Crystals that contain gallium: band gaps

In this section I turn to 14 crystals that contain gallium. Their band gaps, as listed below, come from calculations with SCAN0 that I carried out in VASP. The geometries come from an earlier relaxation with r2SCAN. The column of mean atomic masses stands apart from the others: its values follow from the composition alone.

```json
[
  {"crystal": "GaAlN2", "structure": "Cm", "band gap (eV)": 5.2, "mean atomic mass (u)": 31.2},
  {"crystal": "Li2GaInS4", "structure": "I-4", "band gap (eV)": 4.6, "mean atomic mass (u)": 40.8},
  {"crystal": "GaN", "structure": "wurtzite", "band gap (eV)": 4.0, "mean atomic mass (u)": 41.9},
  {"crystal": "Na2GaInS4", "structure": "I-4", "band gap (eV)": 4.3, "mean atomic mass (u)": 44.8},
  {"crystal": "K2GaInS4", "structure": "I-4", "band gap (eV)": 4.2, "mean atomic mass (u)": 48.9},
  {"crystal": "AlGaIn2P4", "structure": "P-4m2", "band gap (eV)": 3.1, "mean atomic mass (u)": 56.3},
  {"crystal": "GaAl3As4", "structure": "R3m", "band gap (eV)": 2.9, "mean atomic mass (u)": 56.3},
  {"crystal": "Al2GaAs3", "structure": "P3m1", "band gap (eV)": 2.7, "mean atomic mass (u)": 58.1},
  {"crystal": "GaAlAs2", "structure": "P3m1", "band gap (eV)": 2.4, "mean atomic mass (u)": 61.6},
  {"crystal": "GaInAg2S4", "structure": "I-4", "band gap (eV)": 2.7, "mean atomic mass (u)": 66.1},
  {"crystal": "AlGaIn2As4", "structure": "P-4m2", "band gap (eV)": 1.9, "mean atomic mass (u)": 78.3},
  {"crystal": "Al3GaSb4", "structure": "R3m", "band gap (eV)": 1.9, "mean atomic mass (u)": 79.7},
  {"crystal": "GaInAu2S4", "structure": "I-4", "band gap (eV)": 1.4, "mean atomic mass (u)": 88.3},
  {"crystal": "AlGaIn2Sb4", "structure": "P-4m2", "band gap (eV)": 1.4, "mean atomic mass (u)": 101.7}
]
```

There is a tendency, though not a strict one, for the mean atomic mass to decrease as the band gap increases. I note an exception in Na2GaInS4 and GaN. Although Na2GaInS4 has a larger band gap (4.3 eV) than GaN (4.0 eV), its mean atomic mass of 44.8 u is higher than the 41.9 u found for GaN.

I should add that these calculations say nothing about whether each of these crystals can actually be made. Some are known only from calculations.